For 6 crystals of space group I-42m that contain oxygen, the table gives the volume per atom and lattice parameter c as obtained from MS2 calculations carried out with VASP.

| crystal | volume per atom (Å³) | c (Å) |
|---|---|---|
| BaCaZr2O6 | 13.91 | 8.3817 |
| KLaZr2O6 | 13.83 | 8.4089 |
| SrCaZr2O6 | 13.52 | 8.3145 |
| CaZr2PbO6 | 13.51 | 8.3345 |
| KLaTi2O6 | 11.91 | 7.8842 |
| NaLaTi2O6 | 11.52 | 7.8234 |

On the whole, the volume per atom is larger where the lattice parameter c is larger. An exception is found in KLaZr2O6 and BaCaZr2O6, where the crystal with the larger lattice parameter c, KLaZr2O6 (8.4089 Å against 8.3817 Å), has the smaller volume per atom, 13.83 Å³ against 13.91 Å³.

Averaged over the 3 crystals that contain calcium, the volume per atom is 13.65 Å³. For the remaining crystals the mean is 12.42 Å³. Of the crystals listed, BaCaZr2O6 has the largest volume per atom, 13.91 Å³, and NaLaTi2O6 the smallest, 11.52 Å³.

Whether each of these crystals can be made is a question these calculations do not answer, and some of them exist only on paper.